**Bulk modulus, density and Debye temperature of crystals of two elements from calculation**

For 9 crystals of two elements, the bulk modulus, density and Debye temperature given below were calculated with MACE-MPA-0 using MACE.

| crystal | bulk modulus (GPa) | density (g/cm³) | elastic Debye temperature (K) |
|---|---|---|---|
| Fe3C2 (Pnma) | 158.71 | 7.92 | 600 |
| RuSi (P2_13) | 195.16 | 8.15 | 527 |
| Co11Rh (Pmm2) | 201.90 | 9.23 | 474 |
| Co6Pd (C2/m) | 190.53 | 9.35 | 466 |
| NaAs (P4/mmm) | 42.31 | 3.93 | 286 |
| Ge3As4 (P31c) | 39.42 | 4.85 | 197 |
| ZrS2 (I-42d) | 13.33 | 2.79 | 178 |
| LaIn6 (P4/nbm) | 46.35 | 7.04 | 146 |
| ThBi (Imma) | 67.78 | 12.10 | 121 |

The density and the bulk modulus tend to rise together: a higher density usually means a higher bulk modulus. For ThBi and RuSi, the density is 12.10 g/cm³ and 8.15 g/cm³, and the bulk modulus is 67.78 GPa and 195.16 GPa. Here the crystal with the higher density has the lower bulk modulus, against the tendency. Among these crystals, ZrS2 has the lowest bulk modulus, 13.33 GPa, while that of Co11Rh is highest, 201.90 GPa.